## Calculated volumes per atom for crystals that contain beryllium

Take 14 crystals that contain beryllium. Their volumes per atom were worked out with PBE in VASP 6.6.1, and that is what the table shows. The mean atomic mass isn't a result of the calculations. It follows directly from the formula.

| crystal | structure | volume per atom (Å³) | mean atomic mass (u) |
|---|---|---|---|
| Be4C | I422 | 7.49 | 9.6 |
| Be2SeO4 | I-42m | 10.30 | 23.0 |
| BeRh2 | I4_1/amd | 12.56 | 71.6 |
| Be2Se | P1 | 15.09 | 32.3 |
| BeCdS4 | P2_1/c | 17.73 | 41.6 |
| Be3Sb2 | P-4m2 | 19.06 | 54.1 |
| BeAlS3 | P6/mmm | 20.84 | 26.4 |
| Ti4BeP | P4/mmm | 21.73 | 38.6 |
| ZnBe2Te5 | I4/mmm | 23.62 | 90.2 |
| BeTeS4 | P4mm | 25.65 | 44.1 |
| Be3TeSe2 | P6mm | 27.21 | 52.1 |
| Be3TeSe2 | I4/mmm | 28.34 | 52.1 |
| BeBi3 | P6_3/mmc | 30.24 | 159.0 |
| MgBeTe3 | Cm | 34.60 | 83.2 |

There is a tendency here: where the mean atomic mass is higher, the volume per atom is usually larger too. The tendency does not hold for every pair. BeRh2 has the higher mean atomic mass (71.6 u against 38.6 u for Ti4BeP), yet its volume per atom of 12.56 Å³ is smaller than that of Ti4BeP, at 21.73 Å³. Of all the crystals here, the volume per atom is largest for MgBeTe3 (34.60 Å³) and smallest for Be4C (7.49 Å³). Averaged over the 5 crystals that contain tellurium, the volume per atom is 27.88 Å³. For the remaining ones it is 17.23 Å³.